Outward shift of the neighbours, defect formation energy and maximum shift of a host atom of point defects in crystals that contain cobalt

Below are the outward shift of the neighbours, defect formation energy and maximum shift of a host atom of 15 point defects in crystals that contain cobalt. The values are results of MACE-MPA-0 calculations carried out with MACE.

\begin{tabular}{lrrrrr}
\hline
crystal & crystal structure & defect & mean outward shift of neighbours (Å) & defect formation energy (eV) & max. shift of a host atom (Å) \\
\hline
CoNi & P4/mmm & Co-on-Ni antisite, cell of 32 atoms & 0.00 & 0.0 & 0.006 \\
CoNi3 & I4/mmm & Co-on-Ni antisite (site 1 of 2), cell of 32 atoms & -0.01 & 0.0 & 0.014 \\
Co3Ir & P-6m2 & Co-on-Ir antisite, cell of 36 atoms & -0.03 & 0.0 & 0.035 \\
CaMnCoP2 & I-4m2 & Co-on-Mn antisite, cell of 25 atoms & 0.02 & 0.1 & 0.045 \\
CoNi3Si8 & Cmmm & Si vacancy (next to 4 Ni), cell of 23 atoms & 0.04 & 1.0 & 0.054 \\
AlFeCo2 & Heusler & Al vacancy, cell of 31 atoms & -0.06 & 3.2 & 0.057 \\
LaCoSi & P4/nmm & Co-on-Si antisite, cell of 24 atoms & -0.01 & 2.5 & 0.057 \\
CoNiPt & P3m1 & Co-on-Pt antisite, cell of 27 atoms & -0.04 & 0.0 & 0.059 \\
Co3RuSi4 & R3 & Co-on-Ru antisite, cell of 32 atoms & -0.04 & 0.2 & 0.061 \\
Al4CoCu2Ir & Cmm2 & Co-on-Al antisite (site 2 of 3), cell of 32 atoms & -0.01 & 1.8 & 0.081 \\
Al4CoCu & P4/mmm & Cu vacancy, cell of 23 atoms & -0.05 & 0.6 & 0.090 \\
LaCo2P2 & I4/mmm & P vacancy, cell of 24 atoms & 0.01 & 3.1 & 0.117 \\
Al6Co3NiRu2 & Pmmm & Al-on-Co antisite (site 1 of 2), cell of 24 atoms & 0.13 & 1.2 & 0.143 \\
ScCoTe & P-43m & Co-on-Sc antisite (4-fold site), cell of 24 atoms & -0.06 & 2.7 & 0.203 \\
Co9S8 & Fm-3m & S vacancy (4-fold site), cell of 33 atoms & -0.24 & 3.1 & 0.244 \\
\hline
\end{tabular}

The maximum shift of a host atom ranges from 0.006 Å for the Co-on-Ni antisite in CoNi to 0.244 Å for the S vacancy in Co9S8. Crystals with a larger maximum shift of a host atom mostly also have a higher defect formation energy. The trend is broken by the Al-on-Co antisite in Al6Co3NiRu2 and the Al vacancy in AlFeCo2. With 0.143 Å, the Al-on-Co antisite in Al6Co3NiRu2 has a larger maximum shift of a host atom than the Al vacancy in AlFeCo2 with 0.057 Å, but the defect formation energy of the Al-on-Co antisite in Al6Co3NiRu2 (1.2 eV) is lower than that of the Al vacancy in AlFeCo2 (3.2 eV). The Cu vacancy in Al4CoCu and the Co-on-Si antisite in LaCoSi also deviate from the trend: the Cu vacancy in Al4CoCu has the larger maximum shift of a host atom (0.090 Å against 0.057 Å), but its defect formation energy is lower (0.6 eV against 2.5 eV). The energies listed are for neutral defects, where atoms are exchanged with the pure elements.